The table summarizes the volume per atom and maximum zone-centre phonon frequency without LO shift computed for 12 crystals that contain gallium, using the MACE-MPA-0 method as implemented in MACE. It should be kept in mind that such calculations do not show whether every one of these crystals can be made. Some of them exist only on paper.

\begin{tabular}{lrrr}
\hline
crystal & structure & volume per atom (Å³) & max. phonon at Γ, no LO shift (cm⁻¹) \\
\hline
ScAlGa2N4 & P4mm & 10.04 & 697.2 \\
VGaO3 & R3c & 10.36 & 717.3 \\
TaNbGa2O8 & I-4m2 & 11.39 & 894.5 \\
ScAl3Ga2N6 & P3m1 & 11.65 & 775.0 \\
GaCu3O3 & R32 & 11.96 & 654.6 \\
GaFe4Os2Sn & Amm2 & 13.76 & 218.6 \\
GaCuSO & P3m1 & 15.50 & 376.1 \\
Ga2TeS & R-3m & 22.55 & 152.7 \\
La2Al2GaAs & Imm2 & 23.51 & 345.0 \\
GaInBiP & P3m1 & 30.13 & 282.7 \\
AlGa2InSb4 & P3m1 & 31.29 & 281.0 \\
RbGaTe2 & P6\_3/mmc & 32.81 & 129.2 \\
\hline
\end{tabular}

The largest volume per atom is found for RbGaTe2 (32.81 Å³), the smallest for ScAlGa2N4 (10.04 Å³). Crystals with a higher maximum zone-centre phonon frequency without LO shift tend to show a smaller volume per atom. An exception is provided by La2Al2GaAs and GaFe4Os2Sn: La2Al2GaAs has the higher maximum zone-centre phonon frequency without LO shift (345.0 cm⁻¹ against 218.6 cm⁻¹), yet its volume per atom is larger (23.51 Å³ against 13.76 Å³). The mean volume per atom is 12.30 Å³ for the 4 members that contain oxygen and 21.97 Å³ for the remainder of the set.